# Volume per atom, band gap and density in crystals that contain arsenic, computed values

For 9 crystals that contain arsenic, volume per atom, band gap and density were computed using RPBE in the unnamed code, and the results are collected below.

```json
[
  {"crystal": "ZrCoAs", "structure": "half-Heusler", "volume per atom (Å³)": 16.92, "band gap (eV)": 1.213, "density (g/cm³)": 7.36},
  {"crystal": "ZrCoAs", "structure": "P-42m", "volume per atom (Å³)": 17.72, "band gap (eV)": 0.000, "density (g/cm³)": 7.03},
  {"crystal": "ZrCoAs", "structure": "P4_2/mmc", "volume per atom (Å³)": 17.79, "band gap (eV)": 0.000, "density (g/cm³)": 7.00},
  {"crystal": "ZrCoAs", "structure": "P4/nmm", "volume per atom (Å³)": 18.44, "band gap (eV)": 0.000, "density (g/cm³)": 6.76},
  {"crystal": "AlAs", "structure": "wurtzite", "volume per atom (Å³)": 24.03, "band gap (eV)": 1.713, "density (g/cm³)": 3.52},
  {"crystal": "LaAs", "structure": "rock salt", "volume per atom (Å³)": 30.49, "band gap (eV)": 0.000, "density (g/cm³)": 5.82},
  {"crystal": "InAs", "structure": "zinc blende", "volume per atom (Å³)": 30.60, "band gap (eV)": 0.000, "density (g/cm³)": 5.15},
  {"crystal": "LaAs", "structure": "NiAs type", "volume per atom (Å³)": 31.49, "band gap (eV)": 0.000, "density (g/cm³)": 5.64},
  {"crystal": "GaIn2Sb2As", "structure": "P3m1", "volume per atom (Å³)": 33.19, "band gap (eV)": 0.000, "density (g/cm³)": 5.15}
]
```

At 33.19 Å³, the volume per atom of GaIn2Sb2As is the largest in the set, while ZrCoAs (half-Heusler) sits at the bottom with 16.92 Å³. Broadly, where the volume per atom is larger, the density is lower.

Not every pair fits. LaAs (NiAs type) has 31.49 Å³ for the volume per atom and AlAs has 24.03 Å³, but the density of LaAs (NiAs type) (5.64 g/cm³) is higher than that of AlAs (3.52 g/cm³). Why LaAs (NiAs type) is denser than AlAs despite a larger volume per atom: heavier atoms. They weigh 107 u on average in LaAs (NiAs type) and 51 u in AlAs. With density equal to mean atomic mass over volume per atom, this is the reason.